The table below gives the lattice parameter c and Debye temperature of 10 crystals of space group I-4 that contain nitrogen, calculated with PET-OMAD-S in UPET 0.3.1.

| crystal | c (Å) | elastic Debye temperature (K) |
|---|---|---|
| Ag2AsPN4 | 7.80 | 426.23 |
| MgIn2GeN4 | 9.54 | 463.82 |
| ScAl2InN4 | 9.11 | 549.31 |
| Mg2SiSnN4 | 8.84 | 587.15 |
| MgGa2GeN4 | 9.09 | 614.07 |
| SiGe5N8 | 6.70 | 646.99 |
| MgAl2GeN4 | 8.93 | 750.36 |
| GaInB2N4 | 7.65 | 770.62 |
| Si5SnN8 | 6.72 | 772.03 |
| BNO4 | 6.02 | 963.29 |

- At 963.29 K, the Debye temperature of BNO4 exceeds that of every other entry, and at 426.23 K, the Debye temperature of Ag2AsPN4 is below all the rest.
- Crystals with a larger lattice parameter c tend, on the whole, to have a lower Debye temperature.
- MgGa2GeN4 and Ag2AsPN4 illustrate an exception: the lattice parameter c of MgGa2GeN4 (9.09 Å) is larger than that of Ag2AsPN4 (7.80 Å), but the Debye temperature of MgGa2GeN4 (614.07 K) is higher than that of Ag2AsPN4 (426.23 K).